Table of elastic constant C44 and elastic constant C33 for crystals of space group R3

Here we list elastic constant C44 and elastic constant C33 for 13 crystals of space group R3. The calculations used PET-OMAD-S and were run in UPET.

| crystal | C44 (GPa) | C33 (GPa) |
|---|---|---|
| AlGaIn2S6 | 23.24 | 129.05 |
| Nb3AlPtMo3 | 111.17 | 308.38 |
| Zr3Sn3N8 | 20.25 | 157.00 |
| Si3Ge3N8 | 101.66 | 444.07 |
| TaSi5C6 | 119.24 | 360.90 |
| Zn2GeSnO6 | 77.50 | 271.55 |
| Y2Sc3GaN6 | 98.48 | 224.39 |
| Na2TiWO6 | 35.15 | 201.27 |
| MgZnSi2O6 | 66.81 | 320.59 |
| HfSi5C6 | 124.24 | 346.11 |
| Co4Si3Ge | 106.99 | 363.14 |
| MgZnSn2O6 | 50.20 | 208.68 |
| Li2NbBiO6 | 82.43 | 212.46 |

Si3Ge3N8 has the highest elastic constant C33 in the table, 444.07 GPa. AlGaIn2S6 has the lowest elastic constant C33, 129.05 GPa. The table shows a trend. Where the elastic constant C44 is higher, the elastic constant C33 is mostly higher. One exception is Y2Sc3GaN6. It has a higher elastic constant C44 than MgZnSi2O6 (98.48 GPa against 66.81 GPa), but its elastic constant C33 is lower (224.39 GPa against 320.59 GPa). Mean elastic constant C33: 366.96 GPa for the 5 crystals that contain silicon, 214.10 GPa for the others. The calculations cannot tell whether each crystal can be made. Some of them are known only from calculations.